Calculated with r2SCAN in VASP 6.6.1, the formation energy, density and mean nearest-neighbour distance of 9 crystals that contain zirconium are collected in the table below. Mean atomic masses were derived from the formulas, not obtained from the calculations.

| crystal | structure | formation energy (eV/atom) | mean atomic mass (u) | density (g/cm³) | mean nearest-neighbour distance (Å) |
|---|---|---|---|---|---|
| Zr3HfRe8 | P3m1 | -0.437 | 162 | 15.561 | 2.741 |
| ZrTa2C3 | P2_1/m | -0.877 | 82 | 11.567 | 2.247 |
| ZrHfN | Pm | -1.418 | 95 | 10.002 | 2.237 |
| Zr3Ta5Si8 | Pm | -0.620 | 88 | 9.110 | 2.530 |
| ZrHfO4 | P2_12_12 | -3.831 | 56 | 7.509 | 2.039 |
| Zr2Ga | I4/mcm | -0.539 | 84 | 6.858 | 2.826 |
| ZrVN2 | P3m1 | -1.505 | 43 | 6.786 | 2.159 |
| Zr3Mo2Si3 | P6_3/mcm | -0.747 | 69 | 6.715 | 2.680 |
| Zr2WSiO8 | R3m | -2.754 | 44 | 2.779 | 1.779 |

Formation energy ranges from -3.831 eV/atom for ZrHfO4 up to -0.437 eV/atom for Zr3HfRe8. Formation energy and mean nearest-neighbour distance tend to rise together here, with some exceptions. Against the tendency, Zr3HfRe8 shows a higher formation energy than Zr2Ga (-0.437 eV/atom vs. -0.539 eV/atom), while its mean nearest-neighbour distance is smaller (2.741 Å vs. 2.826 Å).